Sheets that contain sulfur: calculated energy above the bulk, minimum direct gap and layer spacing

For each of 14 sheets that contain sulfur, we calculated the energy above the bulk, minimum direct gap and layer spacing with r2SCAN+rVV10, using VASP.

```json
[
  {"crystal": "SnPS3", "form": "3 layers", "energy above the bulk (J/m²)": 0.25, "minimum direct gap (eV)": 1.993, "layer spacing (Å)": 6.4353},
  {"crystal": "Bi2S3", "form": "2 layers", "energy above the bulk (J/m²)": 0.28, "minimum direct gap (eV)": 1.104, "layer spacing (Å)": 9.3950},
  {"crystal": "Bi2Se2S", "form": "2 layers", "energy above the bulk (J/m²)": 0.29, "minimum direct gap (eV)": 0.858, "layer spacing (Å)": 9.7169},
  {"crystal": "GaInS2", "form": "4 layers", "energy above the bulk (J/m²)": 0.29, "minimum direct gap (eV)": 1.070, "layer spacing (Å)": 7.8959},
  {"crystal": "BiSbTe2S", "form": "2 layers", "energy above the bulk (J/m²)": 0.30, "minimum direct gap (eV)": 0.793, "layer spacing (Å)": 10.1101},
  {"crystal": "SiSeS", "form": "3 layers", "energy above the bulk (J/m²)": 0.31, "minimum direct gap (eV)": 1.328, "layer spacing (Å)": 6.0551},
  {"crystal": "ZrS2", "form": "3 layers", "energy above the bulk (J/m²)": 0.31, "minimum direct gap (eV)": 1.980, "layer spacing (Å)": 5.8827},
  {"crystal": "Mo2Te3S", "form": "2 layers", "energy above the bulk (J/m²)": 0.37, "minimum direct gap (eV)": 0.815, "layer spacing (Å)": 7.0787},
  {"crystal": "WS2", "form": "4 layers", "energy above the bulk (J/m²)": 0.39, "minimum direct gap (eV)": 1.929, "layer spacing (Å)": 6.2616},
  {"crystal": "WMoSe2S2", "form": "2 layers", "energy above the bulk (J/m²)": 0.41, "minimum direct gap (eV)": 1.043, "layer spacing (Å)": 6.4327},
  {"crystal": "MoSeS", "form": "2 layers", "energy above the bulk (J/m²)": 0.42, "minimum direct gap (eV)": 1.110, "layer spacing (Å)": 6.3706},
  {"crystal": "WSeS", "form": "3 layers", "energy above the bulk (J/m²)": 0.44, "minimum direct gap (eV)": 0.587, "layer spacing (Å)": 6.4238},
  {"crystal": "GeS", "form": "2 layers", "energy above the bulk (J/m²)": 0.49, "minimum direct gap (eV)": 1.605, "layer spacing (Å)": 5.2681},
  {"crystal": "Sn2SeS", "form": "4 layers", "energy above the bulk (J/m²)": 0.50, "minimum direct gap (eV)": 1.247, "layer spacing (Å)": 5.6910}
]
```

SnPS3 and Sn2SeS mark the lower and upper limits of the energy above the bulk, with 0.25 J/m² and 0.50 J/m² respectively. Crystals with a larger layer spacing tend to have a lower energy above the bulk, though not without exceptions. BiSbTe2S goes against the trend when set beside SnPS3. Its layer spacing is larger, 10.1101 Å against 6.4353 Å, while its energy above the bulk is higher, 0.30 J/m² against 0.25 J/m². The tendency fails for WSeS and ZrS2 as well. Although WSeS is the one with the larger layer spacing, at 6.4238 Å versus 5.8827 Å, its energy above the bulk of 0.44 J/m² is higher than the 0.31 J/m² of ZrS2.